**Films with (001) faces: work function and density of states near the Fermi level**

Each row is one of 16 films with (001) faces. The columns give work function and density of states near the Fermi level. Every value was calculated with PW91, using SIESTA. All crystal structures come from an earlier relaxation with PBE.

```
crystal        crystal structure                     film  work function (eV)  DOS within 0.2 eV of the Fermi level (states/eV per atom)
Ti4NbN5(001)                Immm                   15.2 Å                 2.8                                                      0.436
Fe2Co3(001)               I4/mmm                   14.2 Å                 3.7                                                      0.652
TiSiGe(001)                 C2/c                   10.9 Å                 3.8                                                      0.686
Ti3Sn(001)                  Cmcm                    4.7 Å                 3.9                                                      1.971
HfSi2(001)                  Cmcm                    3.7 Å                 4.1                                                      0.614
Ni3Sn4(001)                 C2/m                    5.1 Å                 4.2                                                      0.821
Ni3Sn2(001)                 Pnma                    4.1 Å                 4.3                                                      0.981
RhGe(001)                   Pnma                    9.7 Å                 4.4                                                      0.560
InTe(001)              rock salt                   18.9 Å                 4.4                                                      0.469
WSi2(001)                      –  12 Å, Si at the surface                 4.4                                                      0.510
AlPt(001)                  P2_13                    9.8 Å                 4.4                                                      0.288
TaW2(001)                   Fmmm                   20.4 Å                 4.5                                                      0.554
CoPd(001)                  Fd-3m                    7.5 Å                 4.6                                                      1.272
FeMo2(001)                  Fmmm                   19.3 Å                 4.6                                                      0.824
NiSi(001)                  P2_13                    9.0 Å                 4.6                                                      0.343
W3Si4As2(001)                  –  12 Å, As at the surface                 4.9                                                      0.716
```

The work function and the density of states near the Fermi level show no clear relation in this table. Split the table by whether the crystals contain tin. The 3 that do average 1.258 states/eV per atom in density of states near the Fermi level. The rest average 0.610 states/eV per atom.